The band gap, formation energy and mean nearest-neighbour distance of crystals of space group Cm

Calculated band gap, formation energy and mean nearest-neighbour distance are given for 8 crystals of space group Cm. The calculations were done with r2SCAN+D4 in the unnamed plane-wave code. No calculation gives the mean atomic mass. It is read from the formula.

```
crystal        mean atomic mass (u)  band gap (eV)  formation energy (eV/atom)  mean nearest-neighbour distance (Å)
In4SbAs3                     100.73            0.0                       -0.31                               2.6602
Cd3Hg3Te3SeS2                122.07            0.0                       -0.39                               2.6296
AlGa3O6                       33.21            3.5                       -2.44                               1.8472
Ga3Tl3TeSe5                  112.06            0.5                       -0.44                               2.5099
Al5Ga3As4P4                   47.98            0.7                       -0.34                               2.3575
Al4SbAs3                      56.81            1.6                       -0.49                               2.4773
Ga4SbAs3                      78.18            0.5                       -0.35                               2.4678
GaCdCuS3                      56.98            0.7                       -0.76                               2.3131
```

The mean nearest-neighbour distance ranges from 1.8472 Å for AlGa3O6 to 2.6602 Å for In4SbAs3. Crystals with a larger mean nearest-neighbour distance mostly have a smaller band gap. This is a tendency, not a strict rule.

Al4SbAs3 is an exception. Its mean nearest-neighbour distance is larger than that of Al5Ga3As4P4 (2.4773 Å against 2.3575 Å). Yet its band gap, 1.6 eV, is larger than that of Al5Ga3As4P4, 0.7 eV. For Al4SbAs3 2.4773 Å, Ga4SbAs3 2.4678 Å, In4SbAs3 2.6602 Å, a single element moves down its group. The mean nearest-neighbour distance does not follow a single direction.